## Worked example: maximum gap near the Fermi level and maximum atomic spin moment of point defects in crystals that contain hydrogen

We start from a table of 9 point defects in crystals that contain hydrogen. For each one it gives the maximum gap near the Fermi level and maximum atomic spin moment, as calculated with PBE in CP2K. The structures were not relaxed with the same method: that step was done earlier with PBEsol.

| crystal | crystal structure | defect | max. gap near the Fermi level (eV) | max. spin moment of an atom (μB) |
|---|---|---|---|---|
| NaH | rock salt | Na vacancy, cell of 31 atoms | 3.8 | 0.11 |
| LuH3O3 | P6_3 | Zr-doped, cell of 28 atoms | 3.0 | 0.14 |
| Sr2H2BrCl | P4mm | H vacancy, cell of 23 atoms | 2.8 | 0.31 |
| BaGaBH2O3 | P6_3/m | 25% Ge | 1.5 | 0.46 |
| Mg3H3N | Pm-3m | Cu-doped, cell of 28 atoms | 1.5 | 0.50 |
| AlH6ClO4 | C2/c | Cu interstitial, cell of 49 atoms | 1.7 | 0.74 |
| NaAl3H6Se2O14 | R-3m | H vacancy, cell of 25 atoms | 2.5 | 0.79 |
| Na2HCl | R-3m | S-doped, −0.8% biaxial strain in the (0001) plane, cell of 28 atoms | 3.8 | 0.84 |
| LiH2N | I-4 | H vacancy (site 1 of 2), cell of 31 atoms | 2.0 | 0.95 |

In this set, no crystal has a maximum atomic spin moment above that of the H vacancy in LiH2N (0.95 μB), and none has one below that of the Na vacancy in NaH (0.11 μB). If we sort the crystals by maximum gap near the Fermi level, the maximum atomic spin moment goes up and down without a clear pattern.